# Crystals of space group R32 that contain oxygen: volume per atom, band gap and formation energy

Below are volume per atom, band gap and formation energy of 11 crystals of space group R32 that contain oxygen. None of the values is measured. They were computed in the unnamed plane-wave code with r2SCAN.

```
crystal    volume per atom (Å³)  band gap (eV)  formation energy (eV/atom)
MgNbAl2O6                  9.36           0.00                       -2.85
Ba6Ni5O15                 13.93           0.74                       -2.03
LaAl2AsO6                 10.43           1.26                       -2.69
LiTa2AgO6                 11.48           2.42                       -2.56
Ga3InO6                   10.37           2.90                       -1.98
YAl2BiO6                  10.44           3.17                       -2.92
LaAl2BiO6                 10.84           3.22                       -2.93
BaSc2HfO6                 13.16           3.45                       -3.46
LaYO3                     16.03           4.41                       -3.72
LaLuGa2O6                 11.29           4.51                       -2.90
BaAl2B2O7                 14.88           5.27                       -3.06
```

Sorting by formation energy roughly reverses the order by band gap. The crystals with a higher formation energy mostly show a smaller band gap. Not every pair fits. For Ga3InO6, the formation energy is -1.98 eV/atom, higher than the -2.85 eV/atom of MgNbAl2O6. Its band gap of 2.90 eV is larger than the 0.00 eV of MgNbAl2O6.

One more case is LaLuGa2O6 against LaAl2BiO6. For formation energy, LaLuGa2O6 has -2.90 eV/atom and LaAl2BiO6 has -2.93 eV/atom. For band gap, LaLuGa2O6 has 4.51 eV and LaAl2BiO6 has 3.22 eV. LaLuGa2O6 thus combines the higher formation energy with the larger band gap. For band gap, BaAl2B2O7 leads with 5.27 eV. MgNbAl2O6 comes last with 0.00 eV. These are calculated crystals. Some have not been made and exist only on paper. The calculations do not show which can be.